The table below lists the substitution energy and change in volume per atom of 10 selenium-doped crystals. All values were calculated with LDA in VASP 6.6.1.

\begin{tabular}{lrrrr}
\hline
crystal & crystal structure & defect & substitution energy (eV) & change in volume (\%) \\
\hline
Li3Bi & P6\_3/mmc & Se-doped, cell of 24 atoms & -0.738 & -2.835 \\
Sr2Cu3Cl2O4 & I4/mmm & Se-doped, cell of 33 atoms & 2.502 & -1.183 \\
K2PtBr6 & Fm-3m & Se-doped, cell of 36 atoms & 2.081 & -0.553 \\
Ga2InSbAs2 & P3m1 & Se-doped, cell of 24 atoms & -0.192 & -0.497 \\
AlB3As2P2 & R3m & Se-doped, cell of 32 atoms & 1.190 & 0.283 \\
MgSnTeS & R3m & Se-doped, cell of 52 atoms & 0.289 & 0.520 \\
Ga3As2N & P3m1 & Se-doped, cell of 24 atoms & -0.348 & 0.798 \\
ZrS & P4/nmm & Se-doped, cell of 32 atoms & 0.899 & 0.826 \\
CdCoSb2S2 & Pm & Se-doped, cell of 24 atoms & 0.383 & 1.083 \\
SiO2 & P4\_2/mnm & Se-doped, cell of 24 atoms & 8.726 & 5.753 \\
\hline
\end{tabular}

At 5.753 %, Se-doped SiO2 tops the table in change in volume per atom, while Se-doped Li3Bi sits at the bottom with −2.835 %. There is no clear trend linking the change in volume per atom to the substitution energy in this set. Defect energies are given for neutral defects, with atoms exchanged with the pure elements.